Listed below are 6 point defects in crystals that contain oxygen. For each, the maximum atomic spin moment and maximum gap near the Fermi level were calculated with LDA, using SIESTA. Before these calculations, all structures were relaxed with PBEsol.

<table>
<tr><th>crystal</th><th>crystal structure</th><th>defect</th><th>max. spin moment of an atom (μB)</th><th>max. gap near the Fermi level (eV)</th></tr>
<tr><td>Y2ScAlO6</td><td>P-6m2</td><td>H interstitial, cell of 31 atoms</td><td>0.501</td><td>1.772</td></tr>
<tr><td>GeO2</td><td>P3_121</td><td>Ge vacancy, cell of 26 atoms</td><td>0.952</td><td>1.620</td></tr>
<tr><td>ZnWO4</td><td>P2/c</td><td>Bi-doped, cell of 24 atoms</td><td>0.205</td><td>2.223</td></tr>
<tr><td>Zn2SiO4</td><td>I-42d</td><td>Ga-doped, cell of 28 atoms</td><td>0.138</td><td>2.574</td></tr>
<tr><td>LiNbO3</td><td>R3c</td><td>Nb vacancy, cell of 39 atoms</td><td>0.983</td><td>2.113</td></tr>
<tr><td>SiO2</td><td>C2</td><td>25% Al</td><td>0.318</td><td>5.574</td></tr>
</table>

The maximum gap near the Fermi level ranges from 1.620 eV for the Ge vacancy in GeO2 to 5.574 eV for SiO2 with 25% Al. Crystals with a larger maximum gap near the Fermi level mostly have a smaller maximum atomic spin moment. This is a tendency, and exceptions occur. Against the trend, the maximum atomic spin moment of the Nb vacancy in LiNbO3 is larger than that of the H interstitial in Y2ScAlO6, at 0.983 μB against 0.501 μB. This holds although the maximum gap near the Fermi level of the Nb vacancy in LiNbO3 is larger, at 2.113 eV against 1.772 eV.